Listed below are 11 crystals of space group Cm together with their bulk modulus and Debye temperature, each obtained from a MACE-MPA-0+D3(BJ) calculation in MACE.

| crystal | bulk modulus (GPa) | elastic Debye temperature (K) |
|---|---|---|
| TaNb3N4O4 | 194.96 | 427.8 |
| AlGa3O6 | 167.55 | 580.5 |
| LuAl2GaO6 | 162.17 | 515.7 |
| LaLu5ScAlO12 | 138.20 | 357.8 |
| In2SiGeO7 | 126.86 | 447.3 |
| Y7AlN8 | 115.66 | 431.6 |
| In2GeSnO7 | 98.65 | 371.5 |
| Ga3InO6 | 86.76 | 426.7 |
| HfGeN2O | 83.59 | 348.9 |
| Al3In3Sb4As2 | 53.74 | 223.5 |
| MgCd2Te2Se | 41.55 | 165.5 |

There is a general tendency for the Debye temperature to be higher where the bulk modulus is higher, although the pattern is not strict. One departure from the trend involves TaNb3N4O4 and LuAl2GaO6. The bulk modulus is 194.96 GPa for TaNb3N4O4 and 162.17 GPa for LuAl2GaO6, whereas the Debye temperature is 427.8 K and 515.7 K respectively, so the Debye temperature of TaNb3N4O4 is lower despite its higher bulk modulus.

Splitting the table, the 8 entries that contain oxygen average 132.34 GPa in bulk modulus, compared with 70.32 GPa for the others. In terms of bulk modulus, TaNb3N4O4 (194.96 GPa) and MgCd2Te2Se (41.55 GPa) mark the two ends of the range.